Calculations with PET-OMat-S in UPET 0.3.1 gave the mean nearest-neighbour distance and density shown here. The table contains 12 crystals of space group P-62m. The mean atomic mass was taken from the formula, not from the calculations.

```
crystal   mean atomic mass (u)  mean nearest-neighbour distance (Å)  density (g/cm³)
Mg5In                    39.39                               3.1589            2.861
BaH2                     46.45                               2.7033            4.152
Ni2Si                    48.49                               2.3394            7.321
AlCu5                    57.45                               2.5825            7.815
Ga2Ni6P                  58.06                               2.3066            8.213
NiPdSi                   64.40                               2.3699            8.399
Cu2Ge                    66.57                               2.5374            8.187
Pd2Si                    80.31                               2.4785            9.256
TaNbWC3                  82.29                               2.1317           11.472
Cu2PdRh3                 90.37                               2.6664           10.933
Zr6NiTe2                 95.69                               2.8295            7.429
WN                       98.92                               2.0536           14.973
```

Among these crystals, the mean nearest-neighbour distance is largest for Mg5In (3.1589 Å). It is smallest for WN (2.0536 Å). Crystals with a higher density mostly have a smaller mean nearest-neighbour distance. This is a tendency, and exceptions occur. Against the trend, the mean nearest-neighbour distance of Cu2PdRh3 is larger than that of Ni2Si, at 2.6664 Å against 2.3394 Å. This holds although the density of Cu2PdRh3 is higher, at 10.933 g/cm³ against 7.321 g/cm³. Ni2Si and Zr6NiTe2 have nearly the same density, at 7.321 g/cm³ and 7.429 g/cm³. Their values of the mean nearest-neighbour distance differ clearly, at 2.3394 Å and 2.8295 Å.